## Calculated densities of crystals of space group Pm

The table lists the densities of 9 crystals of space group Pm, calculated with AM05 in VASP 6.6.1. The mean atomic mass is not calculated but follows from the formula.

| crystal | mean atomic mass (u) | density (g/cm³) |
|---|---|---|
| SiC | 20.0 | 3.3 |
| Al10Sb3As2P5 | 47.0 | 3.3 |
| SiGe5P8 | 45.6 | 3.4 |
| AlGaIn2Se4 | 80.3 | 5.4 |
| Si7Sn | 39.4 | 3.0 |
| Ti2Al3Ag3 | 62.5 | 6.5 |
| Hf2NiPtSi4 | 90.4 | 10.4 |
| Hg4TeSe2S | 140.0 | 7.8 |
| HfTi2WSi4 | 71.3 | 8.0 |

As a rule, the density is higher where the mean atomic mass is higher. Al10Sb3As2P5 and SiGe5P8 run against the tendency. Al10Sb3As2P5 has the higher mean atomic mass, 47.0 u against 45.6 u, yet the lower density, 3.3 g/cm³ against 3.4 g/cm³. The highest density belongs to Hf2NiPtSi4 (10.4 g/cm³), the lowest density to Si7Sn (3.0 g/cm³).

Calculations of this kind do not show whether all of these crystals can be made. Some exist only on paper.